## Point defects in crystals that contain scandium: calculated maximum atomic spin moment and gap between filled and empty levels

For 11 point defects in crystals that contain scandium, we calculated the maximum atomic spin moment and gap between filled and empty levels with LDA, using CP2K 2026.2, and collect the results in the following table. We did not relax the structures again. They had already been relaxed with r2SCAN.

\begin{tabular}{lrrrr}
\hline
crystal & crystal structure & defect & max. spin moment of an atom (μB) & gap between filled and empty levels (eV) \\
\hline
ScGa2InO6 & R3 & Ga vacancy (site 2 of 2), cell of 39 atoms & 0.55 & 0.203 \\
Sc2GaInO6 & R3 & Pb-doped, cell of 40 atoms & 0.39 & 0.138 \\
ScVO4 & I4\_1/a & Mn-doped, cell of 24 atoms & 1.70 & 0.911 \\
ScAl2GaO6 & Imm2 & P-doped, cell of 40 atoms & 0.62 & 0.297 \\
Sc2O3 & C2/m & N-doped, cell of 30 atoms & 0.79 & 0.242 \\
Sc3InO6 & Cm & 16.7\% Zn & 0.24 & 0.000 \\
ScAlGaInO6 & R3 & Pb-doped, cell of 40 atoms & 0.40 & 0.000 \\
YScInN3 & I4mm & Si-doped, cell of 30 atoms & 0.52 & 0.000 \\
ScAl2N3 & Cm & N vacancy (site 1 of 6), cell of 35 atoms & 0.27 & 0.231 \\
ScAl3Ga4N8 & Pm & Al vacancy (site 3 of 3), cell of 31 atoms & 0.76 & 0.194 \\
ScAlO3 & R3c & 25\% Pb & 0.41 & 0.165 \\
\hline
\end{tabular}

Looking down the table, one sees that the maximum atomic spin moment mostly follows the gap between filled and empty levels: crystals with a larger gap between filled and empty levels usually have a larger maximum atomic spin moment. The trend does not hold for the N vacancy in ScAl2N3 and Si-doped YScInN3. Although the N vacancy in ScAl2N3 has the larger gap between filled and empty levels of the two (0.231 eV against 0.000 eV), its maximum atomic spin moment is smaller than that of Si-doped YScInN3 (0.27 μB against 0.52 μB). The largest maximum atomic spin moment in the table belongs to Mn-doped ScVO4, with 1.70 μB, and the smallest maximum atomic spin moment to Sc3InO6 with 16.7% Zn, with 0.24 μB.